Effective hole mass, volume per atom and Debye temperature of crystals of space group Cmmm

The effective hole mass, volume per atom and Debye temperature shown here were obtained from PBEsol calculations in Quantum ESPRESSO for 14 crystals of space group Cmmm.

| crystal | hole mass (mₑ) | volume per atom (Å³) | elastic Debye temperature (K) |
|---|---|---|---|
| Si3GeO8 | 1.24 | 8.24 | 1020.23 |
| SiGeO4 | 1.26 | 8.63 | 902.39 |
| Si2GeSnO8 | 1.33 | 9.28 | 799.16 |
| GeSnO4 | 1.37 | 10.79 | 601.77 |
| SiGe2SnO8 | 1.40 | 9.65 | 723.09 |
| Si2SnPbO8 | 1.43 | 10.34 | 604.43 |
| TiGe2SnO8 | 1.49 | 10.34 | 668.85 |
| HfGe2SnO8 | 1.54 | 10.85 | 582.19 |
| ZrGe2SnO8 | 1.56 | 10.95 | 621.03 |
| HfGeO4 | 1.66 | 10.98 | 566.49 |
| TiGeO4 | 1.67 | 9.93 | 749.94 |
| HfSiGe2O8 | 1.72 | 9.71 | 685.70 |
| ScPO4 | 1.91 | 9.53 | 873.14 |
| ScNbO4 | 2.05 | 11.74 | 645.65 |

Crystals with a higher Debye temperature tended to have a smaller volume per atom. An exception to this was ScNbO4: its Debye temperature (645.65 K) was higher than that of GeSnO4 (601.77 K), but its volume per atom (11.74 Å³) was larger than that of GeSnO4 (10.79 Å³). Going down the group in the series TiGe2SnO8 668.85 K, ZrGe2SnO8 621.03 K, HfGe2SnO8 582.19 K, the Debye temperature fell each time. For the 3 crystals that contain hafnium, the mean Debye temperature came to 611.46 K, compared with 746.33 K for all the others. Si3GeO8 had the highest Debye temperature of all the crystals, 1020.23 K, whereas the Debye temperature of HfGeO4 was the lowest, 566.49 K.